**Transverse speed of sound, Poisson's ratio, longitudinal speed of sound and volume per atom for crystals that contain gallium**

This table lists transverse speed of sound, Poisson's ratio, longitudinal speed of sound and volume per atom for 7 crystals that contain gallium. All values were calculated with PBE in GPAW.

| crystal | structure | transverse speed of sound (km/s) | Poisson's ratio | longitudinal speed of sound (km/s) | volume per atom (Å³) |
|---|---|---|---|---|---|
| Ga2Pt | antifluorite | 1.473 | 0.407 | 3.7 | 18.074 |
| AlGa | R-3m | 1.624 | 0.409 | 4.1 | 17.613 |
| Ga2CdTe4 | I-4 | 1.697 | 0.247 | 2.9 | 33.509 |
| SrGa3 | Cu3Au type | 2.240 | 0.215 | 3.7 | 23.293 |
| AlGaIn2S6 | R3 | 2.643 | 0.338 | 5.3 | 20.434 |
| AlGaInAs3 | Imm2 | 2.683 | 0.259 | 4.7 | 25.533 |
| AlGa5As6 | Cm | 2.887 | 0.241 | 4.9 | 23.911 |

The volume per atom ranges from 17.613 Å³ for AlGa to 33.509 Å³ for Ga2CdTe4. The volumes per atom mostly run against the Poisson's ratios. A crystal with a higher Poisson's ratio usually has a smaller volume per atom. Ga2CdTe4 and SrGa3 run against this tendency. The Poisson's ratio of Ga2CdTe4 is higher, at 0.247 against 0.215. Yet its volume per atom is larger, at 33.509 Å³ against 23.293 Å³.